Below are 13 point defects in crystals that contain molybdenum, each with its gap between filled and empty levels, defect formation energy and maximum shift of a host atom as calculated with PBE+D3(BJ) in the unnamed plane-wave code.

| crystal | crystal structure | defect | gap between filled and empty levels (eV) | defect formation energy (eV) | max. shift of a host atom (Å) |
|---|---|---|---|---|---|
| MoS2 | P6_3/mmc | Li interstitial, cell of 25 atoms | 0.000 | -0.735 | 0.08 |
| W3MoS8 | Imm2 | W vacancy (site 2 of 2), cell of 23 atoms | 0.101 | 6.161 | 0.42 |
| WMo3Se6S2 | Cm | Se vacancy (site 5 of 6), cell of 23 atoms | 0.186 | 3.138 | 0.06 |
| MoSeS | P-6m2 | S vacancy, cell of 23 atoms | 0.045 | 3.544 | 0.05 |
| WMo3S8 | Pmm2 | S vacancy (site 4 of 4), cell of 23 atoms | 0.212 | 3.342 | 0.04 |
| Mo2Te2SeS | P3m1 | Se-on-Te antisite (site 2 of 2), cell of 24 atoms | 0.457 | -0.675 | 0.03 |
| WMoSe2S2 | P3m1 | Se vacancy (site 1 of 4), cell of 35 atoms | 0.192 | 2.865 | 0.04 |
| WMoS4 | P-6m2 | Li interstitial, cell of 25 atoms | 0.000 | -0.586 | 0.08 |
| Mo4TeSe7 | P3m1 | Mo vacancy (site 1 of 4), cell of 47 atoms | 0.000 | 3.711 | 0.11 |
| WMo3Se3S5 | Cm | Se-on-S antisite (site 4 of 5), cell of 24 atoms | 0.713 | 0.570 | 0.03 |
| Mo4SeS7 | P3m1 | Se-on-Mo antisite (site 2 of 4), cell of 48 atoms | 0.000 | 6.143 | 0.12 |
| WMoSeS3 | P3m1 | Se-on-S antisite (site 2 of 3), cell of 24 atoms | 0.709 | 0.469 | 0.03 |
| Mo4TeSe4S3 | Pm | Te-on-Se antisite (site 1 of 4), cell of 24 atoms | 0.468 | 0.829 | 0.05 |

If we group by whether the crystals contain selenium, the 9 that do average 0.308 eV in gap between filled and empty levels, and the others 0.078 eV. Crystals with a larger gap between filled and empty levels mostly have a smaller maximum shift of a host atom. The Li interstitial in MoS2 and the W vacancy in W3MoS8 are one counterexample. The gap between filled and empty levels of the W vacancy in W3MoS8 (0.101 eV) is larger than that of the Li interstitial in MoS2 (0.000 eV), but the maximum shift of a host atom of the W vacancy in W3MoS8 (0.42 Å) is larger than that of the Li interstitial in MoS2 (0.08 Å). The defects are neutral, and their energies are for atoms exchanged with the pure elements.